Using UPET 0.3.1 with PET-OMat-S, I calculated the change in volume per atom, distance to the site's neighbours and substitution energy of 9 lithium-doped crystals, and these are the values.

```
crystal,crystal structure,defect,change in volume (%),mean distance to neighbours (Å),substitution energy (eV)
SrTiO3,I4/mcm,"Li-doped, cell of 40 atoms",1.16,2.07,9.14
Fe3Co2Ni,P-3m1,"Li-doped, cell of 36 atoms",-0.06,2.45,0.31
ZnAlGaO4,Imma,"Li-doped, cell of 28 atoms",-0.22,2.00,0.72
Pd2Pt3,C2/m,"Li-doped, cell of 30 atoms",-0.67,2.75,-1.36
MgZnO2,P3m1,"Li-doped, cell of 32 atoms",-0.71,2.01,0.49
ZrTi2Pb3O9,P4mm,"Li-doped, cell of 30 atoms",-0.82,2.04,-0.44
MgHfB4,Pmmm,"Li-doped, cell of 24 atoms",-0.88,2.49,0.27
Pt,fcc,"Li-doped, cell of 27 atoms",-0.96,2.75,-1.80
SnF2,P4_12_12,"Li-doped, cell of 24 atoms",-7.09,2.04,-0.59
```

Li-doped SrTiO3 has the highest substitution energy in the table (9.14 eV), and Li-doped Pt has the lowest substitution energy (-1.80 eV). Broadly, the substitution energy rises with the change in volume per atom across the table, though not in every case. This does not hold for Li-doped Pd2Pt3 and Li-doped MgHfB4. With -0.67 % against -0.88 %, Li-doped Pd2Pt3 has the larger change in volume per atom, yet its substitution energy is lower: -1.36 eV against 0.27 eV.

All defects are neutral. Their energies are for atoms exchanged with the pure elements.